The table lists the density and mean nearest-neighbour distance of 8 crystals that contain iron, calculated with PET-OMat-S in UPET. Mean atomic masses are taken from the formulas, not from the calculations.

```
crystal	structure	density (g/cm³)	mean atomic mass (u)	mean nearest-neighbour distance (Å)
FeCo6Pt7	P4/mmm	15.567	127	2.6620
Fe5W3	Im-3m	13.219	104	2.5685
ZnFeNiAg	Pmm2	8.756	72	2.5913
Fe4Ni2Cu	R-3m	8.284	58	2.3878
FeCo3Ni4B4	Amm2	8.125	43	2.1130
FeCoB2	Imma	7.185	34	1.9572
Ba2FePbO6	Fm-3m	7.158	63	2.2107
Fe3CoB4	C222_1	7.051	34	1.9659
```

For most crystals, the larger the mean nearest-neighbour distance, the higher the mean atomic mass. ZnFeNiAg and Fe5W3 go against this. ZnFeNiAg has the larger mean nearest-neighbour distance (2.5913 Å against 2.5685 Å), yet its mean atomic mass, 72 u, is lower than that of Fe5W3, 104 u. FeCo6Pt7 has the largest mean nearest-neighbour distance in the table (2.6620 Å), and FeCoB2 has the smallest mean nearest-neighbour distance (1.9572 Å).